# A table of elastic constant C11, shear modulus and minimum optical phonon frequency for crystals that contain aluminium

Below you will find 12 crystals that contain aluminium, together with their elastic constant C11, shear modulus and minimum optical phonon frequency. These numbers were calculated using GPAW and LDA. The mean atomic mass is included for comparison. It follows from the formula rather than from the calculations.

| crystal | structure | C11 (GPa) | mean atomic mass (u) | shear modulus (GPa) | min. optical phonon at Γ (cm⁻¹) |
|---|---|---|---|---|---|
| YAlRh3 | cubic perovskite | 321 | 85 | 40 | -110.87 |
| AlGaIn2Sb4 | P-42m | 76 | 102 | 26 | 38.86 |
| Al6SbAs5 | P3m1 | 131 | 55 | 39 | 39.75 |
| AlInAs2 | R3m | 119 | 73 | 34 | 54.24 |
| AlGa2SbP2 | I-4m2 | 146 | 58 | 43 | 64.78 |
| GaAlAs2 | P-4m2 | 141 | 62 | 43 | 83.31 |
| Al2BAs2P | I-4m2 | 179 | 41 | 56 | 104.57 |
| Al3Rh | Cu3Au type | 224 | 46 | 52 | 137.65 |
| Al2NiCu | P4/mmm | 216 | 44 | 73 | 154.21 |
| Al2CoCu | P4/mmm | 249 | 44 | 82 | 159.66 |
| HfAlAu | half-Heusler | 213 | 134 | 66 | 169.69 |
| LiAlSn | half-Heusler | 86 | 51 | 35 | 265.09 |

Broadly speaking, where the elastic constant C11 is higher, the shear modulus is higher as well. Compared with Al2BAs2P, YAlRh3 has the higher elastic constant C11 (321 GPa against 179 GPa), yet its shear modulus of 40 GPa is lower than the 56 GPa of Al2BAs2P. The elastic constant C11 ranges from 76 GPa for AlGaIn2Sb4 up to 321 GPa for YAlRh3. If you spot a negative frequency among the phonons below, do not treat it as an ordinary number. It marks an imaginary frequency, which shows that this arrangement of atoms is not stable.